## Surface energy and mean nearest-neighbour distance in a set of films that contain gallium

Each row is one of 17 films that contain gallium. The surface energy and mean nearest-neighbour distance come from calculations with PET-OMat-S+D3(BJ). The program was UPET.

| crystal | crystal structure | film | surface energy (J/m²) | mean nearest-neighbour distance (Å) |
|---|---|---|---|---|
| AlGaS3(001) | C2/m | 13.8 Å | 0.870 | 2.267 |
| AlGa4Sb5(11-20) | R3m | 4.4 Å | 0.600 | 2.632 |
| AlGaB2N4(010) | Cm | 4.2 Å | 1.765 | 1.575 |
| AlGa2Sb3(11-20) | P3m1 | 6.6 Å | 0.708 | 2.666 |
| Ga2In3Sb2As3(11-20) | R3m | 6.5 Å | 0.617 | 2.603 |
| Ga3SbAs2(11-20) | P3m1 | 4.2 Å | 0.607 | 2.464 |
| GaIn4AsP4(010) | Cm | 4.1 Å | 0.664 | 2.452 |
| AlGaInN3(11-20) | P3m1 | 4.6 Å | 2.292 | 2.062 |
| AlGa2Sb2As(100) | Imm2 | 8.6 Å | 0.725 | 2.561 |
| GaSb(11-20) | wurtzite | 8.6 Å | 0.618 | 2.654 |
| Ga4InSbAs4(11-20) | R3m | 4.1 Å | 0.598 | 2.471 |
| GaAlP2(11-20) | R3m | 3.9 Å | 0.906 | 2.305 |
| GaBiO3(001) | Pcca | 5.0 Å | 1.121 | 2.045 |
| Al2Ga3P5(100) | I-4m2 | 5.8 Å | 1.120 | 2.342 |
| GaInAg2Se4(100) | I-4 | 9.0 Å | 0.735 | 2.461 |
| AlGaIn3As5(010) | Cm | 6.3 Å | 0.749 | 2.527 |
| GaInAsP(11-20) | R3m | 4.1 Å | 0.670 | 2.405 |

The surface energy ranges from 0.598 J/m² for Ga4InSbAs4(11-20) to 2.292 J/m² for AlGaInN3(11-20). On the whole, a crystal with a larger mean nearest-neighbour distance has a lower surface energy. This is a tendency, not a law. Compare AlGa2Sb3(11-20) and Ga4InSbAs4(11-20). AlGa2Sb3(11-20) has the larger mean nearest-neighbour distance, 2.666 Å against 2.471 Å. But its surface energy, 0.708 J/m², is higher than the 0.598 J/m² of Ga4InSbAs4(11-20). 7 crystals in the table contain antimony. Their mean surface energy is 0.639 J/m². The rest average 1.089 J/m². AlGaInN3(11-20) and GaBiO3(001) have almost the same mean nearest-neighbour distance: 2.062 Å and 2.045 Å. Their surface energy differs clearly, 2.292 J/m² against 1.121 J/m².